Density and volume per atom computed for crystals of space group I4_1/amd

For 17 crystals of space group I4_1/amd, the table reports density and volume per atom as obtained from calculations with r2SCAN. These calculations were carried out in the unnamed code. Unlike the other columns, the mean atomic mass comes from the formula alone.

| crystal | mean atomic mass (u) | density (g/cm³) | volume per atom (Å³) |
|---|---|---|---|
| W | 183.8 | 17.59 | 17.4 |
| Au | 197.0 | 17.09 | 19.1 |
| Rh | 102.9 | 11.22 | 15.2 |
| Ru | 101.1 | 11.03 | 15.2 |
| Tl | 204.4 | 10.75 | 31.6 |
| Bi2Te | 181.9 | 8.53 | 35.4 |
| Cd | 112.4 | 7.66 | 24.4 |
| Te | 127.6 | 6.61 | 32.0 |
| As2Te | 92.5 | 6.31 | 24.3 |
| V | 50.9 | 6.17 | 13.7 |
| SnO2 | 50.2 | 6.13 | 13.6 |
| As2Se | 76.3 | 5.87 | 21.6 |
| Se | 79.0 | 5.40 | 24.3 |
| SnSe2 | 92.2 | 5.26 | 29.1 |
| As2S | 60.6 | 5.04 | 20.0 |
| Br | 79.9 | 4.41 | 30.1 |
| Sr | 87.6 | 2.62 | 55.5 |

Crystals with a higher density tend to have a higher mean atomic mass. The trend does not hold for SnO2 relative to Sr. The density is higher for SnO2 (6.13 g/cm³) than for Sr (2.62 g/cm³). The mean atomic mass of SnO2 (50.2 u) is nonetheless lower than that of Sr (87.6 u). The atoms of Sr are heavier, yet it is the less dense of the two. They take up more room, with a volume per atom of 55.5 Å³ against 13.6 Å³ for SnO2. This accounts for the difference, since density is mean atomic mass over volume per atom. V likewise breaks the pattern relative to SnSe2. It has the higher density of the two, 6.17 g/cm³ compared with 5.26 g/cm³. Its mean atomic mass is nonetheless lower, 50.9 u compared with 92.2 u. A heavier mean atomic mass raises density, and a larger volume per atom lowers it. For SnSe2 the second effect dominates, with 29.1 Å³ against 13.7 Å³ for V. It is therefore less dense than V. Across the table, the density is highest for W and lowest for Sr. The two values are 17.59 g/cm³ and 2.62 g/cm³. Moving one element down its group gives the series As2S 5.04 g/cm³, As2Se 5.87 g/cm³, As2Te 6.31 g/cm³. The density goes up with each step.